# Calculated mean nearest-neighbour distance, elastic constant C12 and elastic constant C44 of crystals of space group I-4 that contain selenium

The table below lists the mean nearest-neighbour distance, elastic constant C12 and elastic constant C44 of 10 crystals of space group I-4 that contain selenium, as calculated with PBEsol in the unnamed plane-wave code.

\begin{tabular}{lrrr}
\hline
crystal & mean nearest-neighbour distance (Å) & C12 (GPa) & C44 (GPa) \\
\hline
GaInAg2Se4 & 2.49 & 51.01 & 22 \\
Cd4HgSe5 & 2.64 & 41.27 & 22 \\
GaCuHg2Se4 & 2.46 & 52.59 & 29 \\
MgGa2Se4 & 2.44 & 22.06 & 30 \\
Ga2CdSe4 & 2.45 & 23.42 & 30 \\
Ga2CuAgSe4 & 2.43 & 55.72 & 32 \\
LiAgB2Se4 & 2.19 & 50.12 & 35 \\
InCu2BSe4 & 2.23 & 61.23 & 41 \\
ZnCu2SiSe4 & 2.35 & 59.58 & 42 \\
Zn4BeSe5 & 2.33 & 45.16 & 44 \\
\hline
\end{tabular}

A tendency can be seen for the mean nearest-neighbour distance to be smaller in those crystals whose elastic constant C44 is higher. One departure from this pattern concerns ZnCu2SiSe4 and LiAgB2Se4. The elastic constant C44 of ZnCu2SiSe4 is higher (42 GPa against 35 GPa), while its mean nearest-neighbour distance is larger (2.35 Å against 2.19 Å). At the upper end of the mean nearest-neighbour distance values stands Cd4HgSe5, with 2.64 Å. At the lower end stands LiAgB2Se4, with 2.19 Å.

Such calculations leave open whether all of these crystals are accessible in practice. Some of them exist only as theoretical structures.